**Results for crystals that contain copper: maximum atomic spin moments**

For 9 crystals that contain copper, the table gives the maximum atomic spin moments as we calculate them with PBE, using Quantum ESPRESSO 7.5. All structures have already been relaxed with PBEsol, and we use them as they are. The formula alone gives the mean atomic mass, so this column is not a calculated result.

| crystal | structure | max. spin moment of an atom (μB) | mean atomic mass (u) |
|---|---|---|---|
| Mn2NiCuBiSb | Pmm2 | 3.8 | 94 |
| MnCuSb | I-4m2 | 3.8 | 80 |
| Mn2CoCuSb2 | P-4m2 | 3.5 | 79 |
| Co2Cu2Ru | I4/mmm | 1.6 | 69 |
| Co6Cu | Cmcm | 1.7 | 60 |
| Sr2Cu3Br2O4 | I4/mmm | 0.5 | 54 |
| Mn3Al5CdCu3 | P4mm | 2.6 | 50 |
| CoCuO4 | Cmmm | 0.9 | 31 |
| LiCo2CuO8 | Immm | 0.9 | 26 |

- Crystals with a larger maximum atomic spin moment mostly have a higher mean atomic mass as well.
- Mn3Al5CdCu3 and Co2Cu2Ru go against this tendency. The maximum atomic spin moment of Mn3Al5CdCu3 is larger (2.6 μB against 1.6 μB), yet its mean atomic mass is lower (50 u against 69 u).
- Among the crystals that contain antimony, 3 in all, the mean maximum atomic spin moment is 3.7 μB. For the rest it is 1.4 μB.